The table lists the volume per atom and density of 15 crystals of two elements, calculated with RPBE+D3(BJ) in VASP 6.6.1. The column with the mean atomic mass follows from the formula alone.

```json
[
  {"crystal": "AlN", "structure": "rock salt", "mean atomic mass (u)": 20.5, "volume per atom (Å³)": 7.6, "density (g/cm³)": 4.5},
  {"crystal": "Al2O3", "structure": "R-3c", "mean atomic mass (u)": 20.4, "volume per atom (Å³)": 8.2, "density (g/cm³)": 4.1},
  {"crystal": "CuO", "structure": "WC type", "mean atomic mass (u)": 39.8, "volume per atom (Å³)": 8.7, "density (g/cm³)": 7.6},
  {"crystal": "TaN", "structure": "NiAs type", "mean atomic mass (u)": 97.5, "volume per atom (Å³)": 9.8, "density (g/cm³)": 16.5},
  {"crystal": "HfO2", "structure": "fluorite", "mean atomic mass (u)": 70.2, "volume per atom (Å³)": 10.1, "density (g/cm³)": 11.5},
  {"crystal": "HfO2", "structure": "Pca2_1", "mean atomic mass (u)": 70.2, "volume per atom (Å³)": 10.3, "density (g/cm³)": 11.3},
  {"crystal": "TaN", "structure": "P-62m", "mean atomic mass (u)": 97.5, "volume per atom (Å³)": 10.3, "density (g/cm³)": 15.7},
  {"crystal": "SnO2", "structure": "fluorite", "mean atomic mass (u)": 50.2, "volume per atom (Å³)": 10.6, "density (g/cm³)": 7.9},
  {"crystal": "Nb2N", "structure": "P-3m1", "mean atomic mass (u)": 66.6, "volume per atom (Å³)": 11.8, "density (g/cm³)": 9.3},
  {"crystal": "PbO2", "structure": "fluorite", "mean atomic mass (u)": 79.7, "volume per atom (Å³)": 12.0, "density (g/cm³)": 11.1},
  {"crystal": "HfB", "structure": "rock salt", "mean atomic mass (u)": 94.7, "volume per atom (Å³)": 12.3, "density (g/cm³)": 12.8},
  {"crystal": "Hf2N", "structure": "P-6m2", "mean atomic mass (u)": 123.7, "volume per atom (Å³)": 13.5, "density (g/cm³)": 15.2},
  {"crystal": "CuI", "structure": "zinc blende", "mean atomic mass (u)": 95.2, "volume per atom (Å³)": 23.6, "density (g/cm³)": 6.7},
  {"crystal": "GaSb", "structure": "zinc blende", "mean atomic mass (u)": 95.7, "volume per atom (Å³)": 25.7, "density (g/cm³)": 6.2},
  {"crystal": "CdTe", "structure": "zinc blende", "mean atomic mass (u)": 120.0, "volume per atom (Å³)": 31.0, "density (g/cm³)": 6.4}
]
```

The largest volume per atom belongs to CdTe (31.0 Å³). The smallest belongs to AlN (7.6 Å³). Crystals with a higher mean atomic mass mostly have a larger volume per atom as well. TaN (NiAs type) does not follow this tendency: its mean atomic mass is higher than that of Nb2N (97.5 u compared with 66.6 u), yet its volume per atom is smaller (9.8 Å³ compared with 11.8 Å³). The mean volume per atom is 10.0 Å³ for the 6 crystals that contain oxygen and 16.2 Å³ for all others. TaN (P-62m) and GaSb have almost the same mean atomic mass (97.5 u and 95.7 u) but clearly different volume per atom (10.3 Å³ and 25.7 Å³).